### Films with (110) faces: surface energy, minimum direct gap, electron affinity and ionisation energy

The table below gives the surface energy, minimum direct gap, electron affinity and ionisation energy of 11 films with (110) faces, calculated with PBEsol in the unnamed code.

```
crystal       crystal structure    film  surface energy (J/m²)  minimum direct gap (eV)  electron affinity (eV)  ionisation energy (eV)
AlN(110)            zinc blende   9.3 Å                    2.4                     2.91                   3.106                     5.7
Si2N2O(110)              Cmc2_1   4.7 Å                    1.9                     3.58                   3.432                     6.8
SiO2(110)                rutile  11.9 Å                    1.3                     3.97                   4.015                     8.0
ZrO2(110)                P2_1/c   3.6 Å                    1.1                     3.79                   2.707                     6.5
GeO2(110)                rutile  15.6 Å                    1.1                     1.45                   6.371                     7.8
SiGeO4(110)              C222_1  15.0 Å                    0.9                     4.25                   4.096                     8.3
GaAlSb2(110)              I-42d   8.7 Å                    0.6                     1.09                   4.121                     4.7
SnSiO4(110)              C222_1  15.3 Å                    0.5                     2.80                   5.717                     8.3
CdS(110)            zinc blende  14.4 Å                    0.4                     1.41                   4.566                     6.0
AgCl(110)             rock salt   9.6 Å                    0.4                     0.88                   4.671                     5.5
CdTe(110)           zinc blende  13.8 Å                    0.3                     1.21                   4.038                     5.3
```

A higher surface energy usually goes with a larger minimum direct gap in this table. This is a tendency, and it has exceptions. The tendency does not hold everywhere. Take AlN(110) and SiGeO4(110): AlN(110) has the higher surface energy, 2.4 J/m² against 0.9 J/m², but its minimum direct gap of 2.91 eV is smaller than the 4.25 eV of SiGeO4(110). GaAlSb2(110) and CdS(110) likewise do not follow the tendency. With 0.6 J/m², GaAlSb2(110) has the higher surface energy (compared with 0.4 J/m² for CdS(110)), but the minimum direct gap of GaAlSb2(110) is smaller, 1.09 eV as opposed to 1.41 eV.